### Computed minimum direct gaps for a set of crystals that contain oxygen

This table contains 16 crystals that contain oxygen. Their minimum direct gaps were not taken from experiment but calculated with PBEsol+U in SIESTA 5.4.2. Relaxed structures from PBEsol served as input for the calculations reported here. The mean atomic mass is not a calculated result but follows directly from the chemical formula.

```
crystal             minimum direct gap (eV)  mean atomic mass (u)
Li8GeO6 (P6_3cm)                       3.64                 14.94
Hf4Zn3SnO12 (Im-3)                     3.72                 61.04
ZrHfPb2O6 (P4/mmm)                     2.33                 78.01
HfSnO4 (Cm)                            2.72                 60.20
ScAlCu2O4 (C2/m)                       2.35                 32.88
Li8TiO6 (P6_3cm)                       4.28                 13.29
Hf3SnO8 (Amm2)                         2.97                 65.18
V2O5 (Pbam)                            1.46                 25.98
ScGaCu2O4 (C2/m)                       1.67                 38.22
Ga3InCu4O8 (P-3m1)                     1.58                 44.14
Cu2O (Pn-3m)                           0.73                 47.70
Cs2CuAuO2 (C2/m)                       1.57                 93.06
Ga3PO7 (R3m)                           3.28                 32.01
AlCuO2 (Pna2_1)                        1.06                 30.63
ScInCu2O4 (C2/m)                       1.47                 43.86
Na2SbNO6 (R32)                         2.14                 27.77
```

From these values, no systematic dependence of the mean atomic mass on the minimum direct gap can be identified. At the upper end of the range of minimum direct gap lies Li8TiO6 with 4.28 eV. At the lower end lies Cu2O with 0.73 eV.